Calculated bulk modulus and shear modulus for crystals of four elements

For 18 crystals of four elements, the bulk modulus and shear modulus were calculated with PET-OMat-S in UPET, and the results are collected below.

```
crystal             bulk modulus (GPa)  shear modulus (GPa)
K2Hg3Ge2Te8 (C2)                    12                 4.71
Na5AlSe2S2 (P2_1)                   22                 7.26
Ca2MgCdPd (Imm2)                    40                14.20
Mg3TeSeS (P3m1)                     42                14.74
MgCr4CuSe8 (F-43m)                  68                25.44
TaVP2O10 (Cm)                       58                32.19
ZrTaSiGe (Pmn2_1)                  102                35.18
SrSnBi2O6 (Fm-3m)                  113                49.04
Pd7IrSi6Ge2 (Pm)                   144                54.83
Ga2B2SbP3 (Fmm2)                    95                57.48
CoPdSiGe (Pmn2_1)                  154                61.90
Ni3Pd2IrSi3 (Amm2)                 195                69.06
AlGaIn2N4 (P-42m)                  145                80.95
ZrHf3Si6Ge2 (C2)                   124                84.01
Ce2AlFeO6 (P4/mmm)                 110                90.44
Fe2Co2Ni7Pt (Pmm2)                 191                91.18
BeFeNiSi (F-43m)                   223               105.77
Fe2Ni2PdIr3 (Pmm2)                 171               107.79
```

The bulk modulus and the shear modulus largely go together: a higher bulk modulus usually comes with a higher shear modulus. Not every pair fits, however. Compared with Ce2AlFeO6, CoPdSiGe has the higher bulk modulus, 154 GPa against 110 GPa, and still its shear modulus of 61.90 GPa is lower than the 90.44 GPa of Ce2AlFeO6. The shear modulus ranges from 4.71 GPa for K2Hg3Ge2Te8 up to 107.79 GPa for Fe2Ni2PdIr3. Among the crystals, 4 contain iron. Their shear modulus averages 98.80 GPa, while that of the others averages 42.21 GPa.